Effective electron mass and volume per atom for a set of crystals that contain zinc

For 10 crystals that contain zinc, we calculated the effective electron mass and volume per atom using r2SCAN+rVV10 as implemented in VASP, and the results are collected here.

```
crystal,structure,electron mass (mₑ),volume per atom (Å³)
ZnO,rock salt,0.21,9.697
Zn3GeO4,R3m,0.19,12.064
ZnWPb2O6,Fm-3m,1.38,12.570
Ba2ZnWO6,Fm-3m,1.48,13.297
ZnGeO2,P4mm,0.59,14.345
LiZnP,half-Heusler,0.31,15.353
Mg2ZnSn3O6,Pm,0.50,15.439
ZnPb3O4,P4mm,0.46,17.910
CdZnS2,P-3m1,0.25,21.780
Zn2TeS,P-4m2,0.17,23.568
```

The effective electron mass is largest for Ba2ZnWO6 (1.48 mₑ) and smallest for Zn2TeS (0.17 mₑ). Here the volume per atom and the effective electron mass appear largely unrelated. The mean effective electron mass comes to 0.69 mₑ across the 7 crystals that contain oxygen, and to 0.24 mₑ across the others.